Calculations with PBE in Quantum ESPRESSO supplied the formation energy and net spin moment per atom shown here for 11 crystals of four elements. Only the formula is needed for the mean atomic mass, so it is not a result of the calculations. These calculations leave open whether each crystal can be made. Some are known only on paper.

| crystal | mean atomic mass (u) | formation energy (eV/atom) | net moment per atom (μB) |
|---|---|---|---|
| MgZn2CuO4 (P-42m) | 35 | −1.4028 | 0.12 |
| CaFeSO (Cmcm) | 36 | −1.4727 | 1.00 |
| ZnCdCu2F8 (I422) | 38 | −1.8215 | 0.17 |
| TiV2WO8 (Pm) | 38 | −2.4197 | 0.27 |
| Mn3Co4WP4 (Pm) | 59 | −0.5762 | 0.85 |
| FeCo2SnC (P4/mmm) | 61 | 0.0357 | 0.52 |
| Mn2Ni3Pd3N2 (P4mm) | 63 | 0.1417 | 1.01 |
| CrFePd2P2 (P-62m) | 64 | −0.2745 | 0.85 |
| Mn2AlIn3Co2 (Fmmm) | 75 | 0.1658 | 0.96 |
| MnCoNi3Pd3 (P-4m2) | 76 | −0.0597 | 1.13 |
| MnCoNiPt (Pmmm) | 92 | −0.1492 | 1.48 |

At 1.48 μB, the net spin moment per atom of MnCoNiPt is the largest listed. MgZn2CuO4 sits at the other end with 0.12 μB. Mean atomic mass and net spin moment per atom tend to rise together here: where the mean atomic mass is higher, the net spin moment per atom is usually larger too. FeCo2SnC and CaFeSO run against this tendency: FeCo2SnC has the higher mean atomic mass of the two (61 u against 36 u), yet its net spin moment per atom is smaller (0.52 μB against 1.00 μB).